Substitution energy and change in volume per atom for a set of point defects in crystals that contain ruthenium

In UPET 0.3.1, we ran PET-MAD-S 1.6 calculations on 7 point defects in crystals that contain ruthenium. The table holds the resulting substitution energy and change in volume per atom.

```
crystal     crystal structure                      defect  substitution energy (eV)  change in volume (%)
TiNbAl2Ru4               R-3m  Hf-doped, cell of 32 atoms                     -0.16                 0.376
NbRu3              Cu3Au type   V-doped, cell of 32 atoms                      0.43                -0.808
AlRu                CsCl type  Sn-doped, cell of 32 atoms                      1.32                 2.170
TiRu                CsCl type  Sc-doped, cell of 32 atoms                      0.25                 0.764
Ru                        hcp   V-doped, cell of 36 atoms                     -0.76                -0.101
Al2CuRu                P4/mmm  Sn-doped, cell of 32 atoms                      1.66                 1.769
RuBiO3                    R3c  Sn-doped, cell of 30 atoms                     -0.29                -1.343
```

The largest change in volume per atom in the table belongs to Sn-doped AlRu and the smallest change in volume per atom to Sn-doped RuBiO3. Crystals with a larger change in volume per atom tend to have a higher substitution energy as well. Hf-doped TiNbAl2Ru4 and V-doped NbRu3 go against this tendency. The change in volume per atom is 0.376 % for Hf-doped TiNbAl2Ru4 and -0.808 % for V-doped NbRu3, so it is larger for Hf-doped TiNbAl2Ru4, but the substitution energy of Hf-doped TiNbAl2Ru4 is lower: -0.16 eV compared with 0.43 eV.